# Sheets that contain indium: in-plane Young's modulus, band gap and mean nearest-neighbour distance

We calculated the in-plane Young's modulus, band gap and mean nearest-neighbour distance of 10 sheets that contain indium with PBE, using the unnamed plane-wave code. The results are listed below.

| crystal | in-plane Young's modulus (N/m) | band gap (eV) | mean nearest-neighbour distance (Å) |
|---|---|---|---|
| InSbTe2Se | 51.2 | 0.16 | 2.88 |
| In2Sb2Te5S | 47.3 | 0.59 | 2.84 |
| GaInTe3 | 47.5 | 0.16 | 2.75 |
| AlInTe2 | 46.1 | 1.46 | 2.74 |
| In4Te2SeS | 42.5 | 1.26 | 2.69 |
| Al3GaIn2Te6 | 48.7 | 1.60 | 2.66 |
| Al3Ga2InTe6 | 51.6 | 1.75 | 2.63 |
| GaInSe2 | 53.5 | 1.38 | 2.59 |
| GaInSe3 | 66.0 | 0.42 | 2.52 |
| GaInS3 | 80.6 | 0.92 | 2.38 |

The mean nearest-neighbour distance ranges from 2.38 Å for GaInS3 to 2.88 Å for InSbTe2Se. Crystals with a higher in-plane Young's modulus mostly have a smaller mean nearest-neighbour distance. InSbTe2Se and In4Te2SeS go against this tendency. InSbTe2Se has the higher in-plane Young's modulus (51.2 N/m against 42.5 N/m), yet its mean nearest-neighbour distance is larger: 2.88 Å against 2.69 Å.